## Band gaps of crystals of space group Cm that contain sulfur

This table gives band gaps for 20 crystals of space group Cm that contain sulfur. Calculations done in GPAW 26.7.0 at the r2SCAN level. The mean atomic mass column comes from the formula, not from the calculations.

| crystal | mean atomic mass (u) | band gap (eV) |
|---|---|---|
| Ge2As2Te4S | 93.06 | 0.0 |
| Na2CdSnSe3S | 68.26 | 1.3 |
| Hg3SeS2 | 124.14 | 0.0 |
| Zr2Si2SO7 | 31.89 | 3.3 |
| Hg2SeS | 128.05 | 0.0 |
| Hg6Se5S | 135.87 | 0.0 |
| Mg3ZnS4 | 33.32 | 3.5 |
| Zn2Cd3HgS6 | 71.75 | 1.4 |
| Sn4Pb2Se5S | 109.68 | 0.2 |
| Ga4TeSeS2 | 68.70 | 0.8 |
| Hg7Te5S2 | 150.45 | 0.0 |
| CdCu2SiSeS3 | 55.34 | 1.2 |
| Cu2HgPbSeS3 | 88.75 | 0.0 |
| Zr2Sn2SeS7 | 60.27 | 0.6 |
| Mg3CdS4 | 39.20 | 3.2 |
| GaAgHg2Se3S | 105.97 | 0.2 |
| Pb6Te2Se3S | 147.28 | 0.7 |
| Zr2Hf4CS5 | 89.06 | 0.0 |
| Ta2Nb4S15 | 57.83 | 0.5 |
| Mg2ZnCdSe2S2 | 56.06 | 1.1 |

Average band gap: 2.6 eV over the 3 crystals that contain magnesium, 0.6 eV over all others. Mean atomic mass and band gap tend to move in opposite directions here. There are exceptions.

Pb6Te2Se3S and Cu2HgPbSeS3 go against this. Mean atomic mass: 147.28 u for Pb6Te2Se3S, 88.75 u for Cu2HgPbSeS3. Band gap: 0.7 eV for Pb6Te2Se3S, 0.0 eV for Cu2HgPbSeS3. So Pb6Te2Se3S has the higher mean atomic mass but the larger band gap. Same for Zn2Cd3HgS6 and Ta2Nb4S15. Zn2Cd3HgS6 has the higher mean atomic mass, 71.75 u against 57.83 u. Its band gap of 1.4 eV is still larger than the 0.5 eV of Ta2Nb4S15. Some of these crystals exist only on paper. Whether all of them can be made is not shown by these calculations.